Results for crystals that contain carbon: volume per atom and density of states near the Fermi level

The table lists the volume per atom and density of states near the Fermi level of 11 crystals that contain carbon, calculated with PW91 in SIESTA 5.4.2.

| crystal | structure | volume per atom (Å³) | DOS within 0.2 eV of the Fermi level (states/eV per atom) |
|---|---|---|---|
| Ti4MoCN4 | R3m | 9.841 | 0.431 |
| TaNb2C3 | Immm | 11.300 | 0.339 |
| SiC | NiAs type | 8.669 | 0.125 |
| Zr2InC | P6_3/mmc | 18.578 | 0.287 |
| HfTaC2 | R-3m | 11.867 | 0.283 |
| Hf2SnC | P6_3/mmc | 17.625 | 0.381 |
| Hf2TiC2N | P-3m1 | 11.602 | 0.184 |
| SiC | WC type | 9.379 | 0.295 |
| TiTaCN | R3m | 10.566 | 0.344 |
| Ni3C | R-3c | 9.890 | 0.672 |
| Ti4AlCN4 | R3m | 9.621 | 0.323 |

Sorting by volume per atom gives no consistent order in density of states near the Fermi level. Densities calculated with PW91 are usually slightly low, because the volumes come out slightly larger than measured.